### Computed Debye temperature, minimum optical phonon frequency and lattice parameter a of crystals of space group Fm-3m that contain oxygen

We calculated the Debye temperature, minimum optical phonon frequency and lattice parameter a of 8 crystals of space group Fm-3m that contain oxygen. The method was SevenNet-0, and the program was SevenNet 0.13.0. The results fill the table below.

| crystal | elastic Debye temperature (K) | min. optical phonon at Γ (cm⁻¹) | a (Å) |
|---|---|---|---|
| In6IrSi2O8 | 244.2 | -25.37 | 10.2100 |
| Ba2ZrTaO6 | 430.5 | 89.66 | 8.3913 |
| Ba2HfTaO6 | 404.1 | 94.43 | 8.3416 |
| BaCaHf2O6 | 496.9 | -163.41 | 8.3105 |
| Ba2TiTaO6 | 459.0 | 107.97 | 8.1867 |
| HfTiPb2O6 | 354.6 | -137.82 | 8.1240 |
| K2NbSbO6 | 636.0 | 123.60 | 8.0873 |
| K2TaSbO6 | 584.0 | 130.47 | 8.0483 |

K2NbSbO6 has the highest Debye temperature in the table, at 636.0 K. In6IrSi2O8 has the lowest, at 244.2 K. As a rule, the Debye temperature goes down as the lattice parameter a goes up. It is a tendency, not a law.

The tendency does not hold for Ba2ZrTaO6 and HfTiPb2O6. With 8.3913 Å against 8.1240 Å, Ba2ZrTaO6 has the larger lattice parameter a, but with 430.5 K against 354.6 K, its Debye temperature is higher. Look at Ba2TiTaO6 459.0 K, Ba2ZrTaO6 430.5 K, Ba2HfTaO6 404.1 K. Only one element changes, down a single group, and the Debye temperature goes down every time.

A minus sign in this table has a special meaning. It marks an imaginary phonon frequency. Such a frequency tells us the structure cannot stay stable as it is.